Here are mean nearest-neighbour distance and band gap for 17 sheets that contain oxygen. The calculations used LDA and were carried out in GPAW.

\begin{tabular}{lrrr}
\hline
crystal & form & mean nearest-neighbour distance (Å) & band gap (eV) \\
\hline
VO2 & single layer & 1.9094 & 0.00 \\
CuSnO2 & 2 layers & 1.9818 & 0.00 \\
TaO2 & single layer & 2.0495 & 0.00 \\
NbSeO & single layer & 2.2277 & 0.00 \\
NbO2 & single layer & 2.0416 & 0.00 \\
NiO & single layer & 1.8465 & 0.00 \\
NbVO4 & single layer & 1.9297 & 0.00 \\
ScBCO & single layer & 1.8000 & 0.33 \\
InBCO & single layer & 1.8610 & 0.72 \\
CeZrS2O2 & single layer & 2.3296 & 0.94 \\
GaBCO & single layer & 1.7584 & 1.40 \\
WO2 & single layer & 2.0143 & 1.41 \\
PtO2 & turned 180°, O over O & 1.9997 & 1.54 \\
MgSi2GeO6 & 2 layers & 1.8078 & 2.51 \\
TiO2 & single layer & 1.9469 & 2.80 \\
ZrO2 & single layer & 2.0819 & 4.56 \\
HfO2 & single layer & 2.0769 & 4.89 \\
\hline
\end{tabular}

Knowing the mean nearest-neighbour distance of a crystal here says little about its band gap. The mean nearest-neighbour distance ranges from 1.7584 Å for GaBCO to 2.3296 Å for CeZrS2O2.